The table lists 18 crystals of four elements together with their densities of states near the Fermi level, as calculated with PBE in GPAW 26.7.0. All geometries come from an earlier relaxation with PBEsol. The mean atomic mass needs no calculation, since the formula fixes it.

| crystal | mean atomic mass (u) | DOS within 0.2 eV of the Fermi level (states/eV per atom) |
|---|---|---|
| ScInCo6N2 (P4/mmm) | 54.14 | 0.60 |
| Li4In2CoAg (R3m) | 53.03 | 0.56 |
| CoPtSiGe (P4mm) | 88.68 | 0.55 |
| Ti2NiCN2 (P3m1) | 32.41 | 0.51 |
| CoCu2AuSn4 (P2/m) | 107.23 | 0.49 |
| La2NiPdSi4 (Amm2) | 69.41 | 0.42 |
| Sc2ZrAs2S2 (Pmmm) | 56.44 | 0.39 |
| In2Ni3Ag3Sb2 (Pmm2) | 97.28 | 0.39 |
| TaNbWC3 (Imm2) | 82.29 | 0.39 |
| Ti2MnCoO6 (R3) | 30.56 | 0.38 |
| Co3PdSi3Ge (Pm) | 55.01 | 0.35 |
| Al4NiCuIr2 (Cmmm) | 76.83 | 0.30 |
| GaBSbP3 (P3m1) | 49.20 | 0.30 |
| PdPt3SiGe3 (Pm) | 117.20 | 0.24 |
| Ba2TiTaO6 (Fm-3m) | 59.95 | 0.22 |
| NiPtIr2Ge4 (Pm) | 116.09 | 0.21 |
| ScGaTe2H2 (Pmm2) | 61.98 | 0.21 |
| AlGa3PN3 (P3m1) | 38.64 | 0.06 |

We see no clear relation between the density of states near the Fermi level and the mean atomic mass in this table. The density of states near the Fermi level ranges from 0.06 states/eV per atom for AlGa3PN3 up to 0.60 states/eV per atom for ScInCo6N2.

Whether all of these crystals can be made is not something these calculations tell us, and some are known only on paper.